The following table contains the defect formation energy and gap between filled and empty levels of 8 point defects in crystals that contain nitrogen. These values were obtained by calculation with r2SCAN, run in GPAW.

```
crystal   crystal structure                                             defect  defect formation energy (eV)  gap between filled and empty levels (eV)
Si3Ge3N8               P31c                       Si vacancy, cell of 27 atoms                        11.649                                      0.49
Al2PN                   R3m   P-on-Al antisite (4-fold site), cell of 28 atoms                         2.638                                      0.00
Si5SnN8                  Pm          N vacancy (site 4 of 8), cell of 27 atoms                         3.206                                      0.00
Si5GeN8                  Pm  Ge-on-Si antisite (site 4 of 5), cell of 28 atoms                         2.595                                      4.58
AlBN2                   R3m                 Al-on-B antisite, cell of 28 atoms                        −1.481                                      3.78
AlIn2N3                P3m1         In vacancy (site 1 of 2), cell of 23 atoms                         6.398                                      0.10
BN              zinc blende                   F interstitial, cell of 55 atoms                         9.944                                      1.78
Ta2NbN3                 R32                        N vacancy, cell of 23 atoms                         5.060                                      0.00
```

Knowing the gap between filled and empty levels of a crystal in this table gave little indication of its defect formation energy.

The defects considered here were neutral. Their energies were calculated for atoms exchanged with the pure elements.